Crystals of space group P-4m2, formation energy, density of states near the Fermi level and volume per atom

Calculated formation energy, density of states near the Fermi level and volume per atom of 9 crystals of space group P-4m2 are given below. Method: PBEsol. Program: VASP. Unlike the other values, the mean atomic mass is not computed. It is derived from the formula.

| crystal | formation energy (eV/atom) | mean atomic mass (u) | DOS within 0.2 eV of the Fermi level (states/eV per atom) | volume per atom (Å³) |
|---|---|---|---|---|
| CdPbP2 | 0.13 | 95.39 | 0.10 | 26.546 |
| Ba3Zr3In2C2 | 0.07 | 93.93 | 0.56 | 24.691 |
| Ni2CuAg3Sn2 | 0.00 | 92.75 | 0.44 | 15.387 |
| TlCuSnN2 | 0.63 | 82.93 | 0.25 | 17.648 |
| TiCo3Rh3Mo | -0.29 | 78.67 | 0.79 | 12.469 |
| TiFeNi3Pd3 | -0.30 | 74.88 | 0.50 | 12.658 |
| Li3MgIn4 | -0.21 | 63.05 | 0.37 | 20.795 |
| Li2CoSe2 | -0.65 | 46.15 | 0.55 | 18.913 |
| NiCuO2 | -0.78 | 38.56 | 0.62 | 10.131 |

- Density of states near the Fermi level and formation energy tend to move in opposite directions: where density of states near the Fermi level is higher, formation energy is mostly lower.
- Compare Ba3Zr3In2C2 and TiFeNi3Pd3: density of states near the Fermi level 0.56 states/eV per atom against 0.50 states/eV per atom, formation energy 0.07 eV/atom against -0.30 eV/atom. Here the higher density of states near the Fermi level comes with a formation energy that is higher.
- Of the crystals listed, TiCo3Rh3Mo has the highest density of states near the Fermi level and CdPbP2 the lowest.
- Ba3Zr3In2C2 and Li2CoSe2 have nearly the same density of states near the Fermi level (0.56 states/eV per atom and 0.55 states/eV per atom) but clearly different formation energies (0.07 eV/atom and -0.65 eV/atom).